**Crystals that contain carbon compared by density, minimum direct gap and mean nearest-neighbour distance**

Here we look at 17 crystals that contain carbon. For each one, the density, minimum direct gap and mean nearest-neighbour distance were computed with optB88-vdW, using SIESTA 5.4.2, and the results are collected in the table.

```
crystal    structure  density (g/cm³)  minimum direct gap (eV)  mean nearest-neighbour distance (Å)
H5C7            P2_1             1.35                     2.53                               1.1666
CaCN2           R-3m             2.27                     4.26                               1.5592
MgCN2           R-3m             2.40                     4.65                               1.4932
SiC      zinc blende             3.10                     4.65                               1.9111
SiC         wurtzite             3.10                     4.03                               1.9076
SrC2          I4/mmm             3.24                     2.43                               1.7826
GeSiC2         P-6m2             3.32                     1.48                               1.8470
Si3GeC4         P3m1             3.82                     3.38                               1.9167
SnCN2           R-3m             3.92                     1.72                               1.5976
CdCO3           R-3c             4.86                     3.68                               1.5132
ZrC      zinc blende             5.17                     0.61                               2.2078
Y3C2Br         P-3m1             5.23                     0.27                               2.5666
Si3PbC4         P3m1             5.58                     1.15                               1.9373
SnC      zinc blende             6.38                     0.52                               2.2272
SnC         wurtzite             6.40                     0.64                               2.2228
SiPbC2           R3m             7.31                     0.71                               1.9997
HfC      zinc blende             9.87                     0.31                               2.1834
```

A crystal with a higher density will, more often than not, have a smaller minimum direct gap. Not every pair follows this rule. SiPbC2 has a higher density than Y3C2Br (7.31 g/cm³ against 5.23 g/cm³), yet its minimum direct gap is larger: 0.71 eV against 0.27 eV. Group the crystals by whether they contain nitrogen. The 3 that do have a mean density of 2.86 g/cm³, the others one of 4.91 g/cm³.